Calculated Poisson's ratio and minimum direct gap of crystals that contain silver

For 7 crystals that contain silver, the Poisson's ratio and minimum direct gap were calculated with PBE+D3(BJ) using SIESTA 5.4.2, and the results are given below.

| crystal | structure | Poisson's ratio | minimum direct gap (eV) |
|---|---|---|---|
| Mg3Ag2Se4 | P-43m | 0.46 | 1.0 |
| KAgSnF6 | F-43m | 0.42 | 1.5 |
| Mg3Ag2Te4 | P-43m | 0.40 | 1.1 |
| Mg3Ag2S4 | P-43m | 0.40 | 1.3 |
| KAgGeF6 | F-43m | 0.38 | 2.1 |
| KAgSiF6 | F-43m | 0.37 | 3.4 |
| LiAgCl2 | R-3m | 0.35 | 3.2 |

The Poisson's ratio and the minimum direct gap tend to move in opposite directions: a higher Poisson's ratio usually goes with a smaller minimum direct gap. KAgSnF6 departs from this pattern relative to Mg3Ag2Te4. Its Poisson's ratio is higher, 0.42 against 0.40, while its minimum direct gap is larger, 1.5 eV against 1.1 eV. The 3 crystals that contain magnesium have a mean Poisson's ratio of 0.42, the others one of 0.38.